### Density and mean nearest-neighbour distance of crystals of two elements

Calculations with optB86b-vdW in VASP supplied the density and mean nearest-neighbour distance shown for the 8 crystals of two elements in this table. No calculation lies behind the mean atomic mass, which is determined by the composition given in the formula.

| crystal | structure | density (g/cm³) | mean atomic mass (u) | mean nearest-neighbour distance (Å) |
|---|---|---|---|---|
| Al7Si | P4/mmm | 2.8 | 27.1 | 2.811 |
| BP | wurtzite | 3.0 | 20.9 | 1.962 |
| Al5Mo | P6_322 | 4.2 | 38.5 | 2.748 |
| SiGe5 | Imm2 | 4.7 | 65.2 | 2.448 |
| TiCo | CsCl type | 6.9 | 53.4 | 2.555 |
| NbAs | I4_1md | 7.9 | 83.9 | 2.629 |
| HfC | rock salt | 12.7 | 95.3 | 2.315 |
| LaIr2 | cubic Laves | 15.2 | 174.5 | 2.879 |

Of the crystals in the table, LaIr2 has the highest density, at 15.2 g/cm³, and Al7Si has the lowest, at 2.8 g/cm³. Sorting the table by mean atomic mass shows the density changing in the same direction in most cases, if not in all. Compare Al7Si with BP. The former has the higher mean atomic mass, 27.1 u against 20.9 u, but its density is lower, 2.8 g/cm³ against 3.0 g/cm³. The atoms of Al7Si are heavier than those of BP, yet Al7Si is less dense. The explanation is the volume per atom, which is 16.187 Å³ for Al7Si and only 11.717 Å³ for BP.